Here we collect the formation energy, minimum direct gap, mean nearest-neighbour distance and density of 10 crystals that contain arsenic. The values come from calculations with PBEsol, run in VASP.

| crystal | formation energy (eV/atom) | minimum direct gap (eV) | mean nearest-neighbour distance (Å) | density (g/cm³) |
|---|---|---|---|---|
| AlAgAs2P2 (C2) | -0.0804 | 1.1 | 2.3695 | 4.7 |
| Ga3AsP2 (P-4m2) | -0.3682 | 1.3 | 2.3806 | 4.6 |
| Na3AsS4 (P-43m) | -0.7237 | 2.8 | 2.4121 | 1.4 |
| Al2Ga2As3P (P-4m2) | -0.4005 | 1.1 | 2.4258 | 4.2 |
| GaAlAs2 (F-43m) | -0.3710 | 0.8 | 2.4547 | 4.5 |
| Al4In2As5P (Cm) | -0.3511 | 1.2 | 2.4595 | 4.3 |
| Al2GaSbAs2 (Imm2) | -0.2879 | 1.0 | 2.4873 | 4.4 |
| Sc4ZnAs4S (R3m) | -0.7820 | 1.1 | 2.5259 | 3.7 |
| Al3In2Sb3As2 (Cm) | -0.1731 | 0.4 | 2.5902 | 4.8 |
| SrZnAsI (Pmm2) | -0.7127 | 1.4 | 2.7215 | 4.0 |

Crystals with a higher density mostly have a higher formation energy as well. An exception is Ga3AsP2. Its density of 4.6 g/cm³ is higher than the 4.4 g/cm³ of Al2GaSbAs2. Its formation energy of -0.3682 eV/atom is lower than the -0.2879 eV/atom of Al2GaSbAs2. GaAlAs2 and Al4In2As5P also break the trend. GaAlAs2 has the higher density, 4.5 g/cm³ compared with 4.3 g/cm³. But its formation energy, -0.3710 eV/atom, is lower than the -0.3511 eV/atom of Al4In2As5P. The formation energy is highest for AlAgAs2P2, at -0.0804 eV/atom. It is lowest for Sc4ZnAs4S, at -0.7820 eV/atom. The 6 crystals that contain aluminium have a mean formation energy of -0.2773 eV/atom. The others have a mean of -0.6467 eV/atom.